Calculated lattice parameter a and minimum optical phonon frequency for crystals of space group Imma that contain oxygen

Here are calculated lattice parameter a and minimum optical phonon frequency for 6 crystals of space group Imma that contain oxygen. The calculations were done with SevenNet-l3i5+D3(BJ) in SevenNet.

```
crystal    a (Å)  min. optical phonon at Γ (cm⁻¹)
BaZrPb2O7   7.45                          -175.70
BaZrSn2O7   7.25                          -161.50
BaZrGe2O7   6.85                          -148.39
BaHfGe2O7   6.80                          -119.96
BaGe2SnO7   6.76                          -112.68
BaZrSi2O7   6.56                          -128.71
```

Minimum optical phonon frequency ranges from -175.70 cm⁻¹ for BaZrPb2O7 up to -112.68 cm⁻¹ for BaGe2SnO7. Crystals with a higher minimum optical phonon frequency mostly have a smaller lattice parameter a, though not in every case. One exception is BaHfGe2O7: its minimum optical phonon frequency is higher than that of BaZrSi2O7 (-119.96 cm⁻¹ against -128.71 cm⁻¹), yet its lattice parameter a is larger (6.80 Å against 6.56 Å). The 3 crystals that contain germanium have a mean minimum optical phonon frequency of -127.01 cm⁻¹. The others average -155.30 cm⁻¹. BaZrSi2O7 -128.71 cm⁻¹, BaZrGe2O7 -148.39 cm⁻¹, BaZrSn2O7 -161.50 cm⁻¹, BaZrPb2O7 -175.70 cm⁻¹: replacing one element by heavier members of its group lowers the minimum optical phonon frequency at every step. In the phonon table, a negative frequency stands for an imaginary one. Where one appears, the structure is not stable in this form.